**Maximum zone-centre phonon frequency without LO shift and formation energy across crystals of four elements**

This table holds calculated values of the maximum zone-centre phonon frequency without LO shift and formation energy for 15 crystals of four elements. The calculations were done in the unnamed code at the PBEsol level.

```
crystal      structure  max. phonon at Γ, no LO shift (cm⁻¹)  formation energy (eV/atom)
Sc3AgAs2Se2      P-4m2                                 280.1                     -0.8737
Ba2InPO6        P4/mmm                                1028.0                     -2.1839
Ti12TlSnPb2      P-6m2                                 264.6                     -0.1629
Co2PdRuSi8        Pmmm                                 395.2                     -0.4699
InBAsP            Pmm2                                 600.4                      0.1295
RuW2MoC4          Pmm2                                 741.2                     -0.0482
CdGeBiP            R3m                                 386.5                      0.0812
GaIn3As2N2       P-4m2                                 450.3                      0.0639
Cs2PtI3F3         Fmm2                                 529.2                     -1.5321
La2SeNF           C2/m                                 512.8                     -2.4422
AlInBN3           P3m1                                1095.5                     -0.4247
LaHfNO2           Imma                                 794.9                     -2.8453
Zr2Nb2CN          P4mm                                 562.5                     -0.7128
GaTlCu2S4        I-42m                                 352.8                     -0.4348
La2ZnPd2Sn          Pc                                 212.5                     -0.7181
```

Among these crystals, InBAsP has the highest formation energy, at 0.1295 eV/atom, and LaHfNO2 the lowest formation energy, at -2.8453 eV/atom. If we compare the maximum zone-centre phonon frequency without LO shift with the formation energy, no consistent pattern appears for these crystals. For the 3 crystals that contain lanthanum, the mean formation energy comes to -2.0019 eV/atom. The remaining crystals average -0.5474 eV/atom.